## A table of crystals that contain tellurium with their volume per atom and density

We calculated the volume per atom and density of 12 crystals that contain tellurium with PBE in the unnamed code, and the table collects the results. Unlike the other columns, the mean atomic mass comes directly from the formula, not from the calculations.

| crystal | mean atomic mass (u) | volume per atom (Å³) | density (g/cm³) |
|---|---|---|---|
| BiTe (P6_3/mmc) | 168 | 42.61 | 6.6 |
| HgTe (P3_121) | 164 | 33.57 | 8.1 |
| CdHg2Te3 (I4/mmm) | 149 | 28.93 | 8.6 |
| YAuTe (P4/mmm) | 138 | 34.05 | 6.7 |
| CdTe (wurtzite) | 120 | 36.38 | 5.5 |
| CdTe (CsCl type) | 120 | 27.13 | 7.3 |
| MoTe2 (Fm-3m) | 117 | 24.59 | 7.9 |
| La3MgTe2 (P6/mmm) | 116 | 54.49 | 3.5 |
| Cd3TeSe2 (I-4m2) | 104 | 31.81 | 5.4 |
| BeTe2 (CdI2 type) | 88 | 22.99 | 6.4 |
| Ga6GeTe (R-3) | 77 | 21.66 | 5.9 |
| Ga2TeS5 (I4) | 53 | 26.44 | 3.4 |

Comparing any two crystals, the one with the higher density usually has the higher mean atomic mass too. MoTe2 and BiTe go against this tendency: MoTe2 has the higher density (7.9 g/cm³ against 6.6 g/cm³), yet its mean atomic mass, 117 u, is lower than that of BiTe, 168 u. More room per atom makes BiTe less dense than MoTe2. The volume per atom is 42.61 Å³ for BiTe and 24.59 Å³ for MoTe2, and this more than offsets the higher mean atomic mass of BiTe. Among these crystals, Ga2TeS5 has the lowest density, 3.4 g/cm³, while that of CdHg2Te3 is highest, 8.6 g/cm³.